Each row of the table is one of 9 strontium-doped crystals. The columns give the substitution energy and density of states near the Fermi level. These are results of PBEsol calculations in Quantum ESPRESSO.

\begin{tabular}{lrrrr}
\hline
crystal & crystal structure & defect & substitution energy (eV) & DOS within 0.4 eV of the Fermi level (states/eV per atom) \\
\hline
CaCuO2 & P4/mmm & Sr-doped, cell of 32 atoms & 0.349 & 0.176 \\
CaPtSi3 & I4mm & Sr-doped, cell of 25 atoms & -0.034 & 0.286 \\
LaTi2O6 & I-42m & Sr-doped, cell of 36 atoms & 3.140 & 0.498 \\
BaAlSi & P-6m2 & Sr-doped, cell of 24 atoms & 0.028 & 0.517 \\
BaSi2 & P6/mmm & Sr-doped, cell of 36 atoms & 0.174 & 0.527 \\
LaPt5 & P6/mmm & Sr-doped, cell of 36 atoms & 1.363 & 0.640 \\
BaFe2AsP & I4mm & Sr-doped, cell of 25 atoms & 0.170 & 0.702 \\
Ba3N & P6\_3/mcm & Sr-doped, cell of 24 atoms & -0.035 & 0.862 \\
La & fcc & Sr-doped, cell of 36 atoms & 0.394 & 1.534 \\
\hline
\end{tabular}

In this table the density of states near the Fermi level and the substitution energy show no clear relation. Take the 3 crystals that contain lanthanum. Their substitution energies average 1.632 eV. The remaining crystals average 0.109 eV. The substitution energy ranges from -0.035 eV for Sr-doped Ba3N to 3.140 eV for Sr-doped LaTi2O6.

The defect energies assume neutral defects. They also assume that atoms go to or come from the pure elements.